# Results for crystals that contain niobium: densities of states near the Fermi level

Using GPAW 26.7.0 with rSCAN, we computed densities of states near the Fermi level for 11 crystals that contain niobium. The values follow. Relaxation of the structures was done earlier with PBEsol. The mean atomic mass is not a calculated result but follows from the formula.

| crystal | DOS within 0.2 eV of the Fermi level (states/eV per atom) | mean atomic mass (u) |
|---|---|---|
| NbAlC2 (P3m1) | 0.13 | 36 |
| TaNbMo2 (Heusler) | 0.56 | 116 |
| NbSi2 (P6_222) | 0.36 | 50 |
| Ta2NbSi6 (C222) | 0.35 | 69 |
| NbVS4 (Cmmm) | 0.63 | 45 |
| ScNbSi2 (Amm2) | 0.65 | 49 |
| TaNb2CN2 (P-6m2) | 0.39 | 68 |
| TiNbC2 (R-3m) | 0.30 | 41 |
| NbWMo2 (Heusler) | 0.47 | 117 |
| TaNbC2 (P4/mmm) | 0.31 | 74 |
| NbCoSi (P-62m) | 0.76 | 60 |

Across these crystals, the density of states near the Fermi level says little about the mean atomic mass. Crystals that contain carbon (4 in all) average 0.28 states/eV per atom in density of states near the Fermi level, against 0.54 states/eV per atom for the remaining ones. With 0.76 states/eV per atom, NbCoSi tops the table in density of states near the Fermi level. At the bottom is NbAlC2, with 0.13 states/eV per atom.